## Oxygen vacancies in crystals that contain oxygen, calculated outward shift of the neighbours, defect formation energy and maximum shift of a host atom

This table holds calculated outward shift of the neighbours, defect formation energy and maximum shift of a host atom for 9 oxygen vacancies in crystals that contain oxygen. The calculations used MACE-MPA-0 and were run in MACE.

| crystal | crystal structure | defect | mean outward shift of neighbours (Å) | defect formation energy (eV) | max. shift of a host atom (Å) |
|---|---|---|---|---|---|
| Mg7ZnO8 | C2/m | O vacancy (site 4 of 4), cell of 31 atoms | -0.01 | 6.6 | 0.496 |
| SrAl2B2O7 | R32 | O vacancy (2-fold site), cell of 35 atoms | -0.34 | 6.1 | 0.338 |
| Ba2TiPbO6 | P4mm | O vacancy (6-fold site), cell of 39 atoms | -0.09 | 2.1 | 0.307 |
| Al2Ga2SiO8 | C2/m | O vacancy (next to 1 Al and 3 Ga), cell of 38 atoms | -0.04 | 6.5 | 0.275 |
| BaTiO3 | P4mm | O vacancy (2-fold site), cell of 39 atoms | 0.21 | 4.5 | 0.225 |
| Na2MgSiO4 | Pc | O vacancy (site 2 of 4), cell of 31 atoms | -0.16 | 6.2 | 0.216 |
| MgZn2Cd3O6 | P3m1 | O vacancy (site 3 of 6), cell of 35 atoms | 0.03 | 3.6 | 0.457 |
| KIr4O8 | I4/m | O vacancy (site 2 of 2), cell of 25 atoms | -0.15 | 3.2 | 0.459 |
| La4Ti5Te3O24 | P1 | O vacancy (site 22 of 24), cell of 35 atoms | 0.12 | 2.3 | 1.361 |

- The O vacancy in BaTiO3 has the largest outward shift of the neighbours in the table, at 0.21 Å. The O vacancy in SrAl2B2O7 has the smallest, at -0.34 Å.
- For these crystals, the outward shift of the neighbours and the maximum shift of a host atom appear unrelated.
- Splitting the table, the 3 crystals that contain titanium average 0.08 Å in outward shift of the neighbours. The others average -0.11 Å.